## Calculated band gaps of crystals that contain gallium

For 11 crystals that contain gallium, the band gaps were calculated with PBE in PySCF, and the results are collected in the following table. All calculations were performed on structures that had been relaxed with PBEsol beforehand. No calculation enters the mean atomic mass, which is fixed by the formula of each crystal.

| crystal | mean atomic mass (u) | band gap (eV) |
|---|---|---|
| ScAl2GaN4 (Pm) | 28.08 | 3.071 |
| ScGaN2 (P3m1) | 35.67 | 2.204 |
| Ga3AlN4 (P3m1) | 36.52 | 2.349 |
| Ga2O3 (P-4m2) | 37.49 | 0.000 |
| ScGaCu2O4 (P-3m1) | 38.22 | 0.964 |
| VGaS4 (Cmcm) | 41.48 | 0.420 |
| Ga2AsN (P-4m2) | 57.09 | 0.000 |
| Al2GaAs3 (P3m1) | 58.08 | 1.152 |
| AlGa5As6 (P3m1) | 68.76 | 0.567 |
| Ga2InAs2N (P3m1) | 69.69 | 0.000 |
| GaInSb2 (P3m1) | 107.02 | 0.000 |

As a rule, though not without exceptions, the crystals with the higher mean atomic masses are those with the smaller band gaps. An exception is provided by Al2GaAs3 and Ga2O3. The mean atomic mass is higher for Al2GaAs3, at 58.08 u compared with 37.49 u, yet the band gap of Al2GaAs3 is larger, at 1.152 eV compared with 0.000 eV. The 3 crystals that contain scandium have a mean band gap of 2.080 eV, while the mean for the remaining crystals is 0.561 eV.

Band gaps calculated with PBE are usually smaller than measured ones.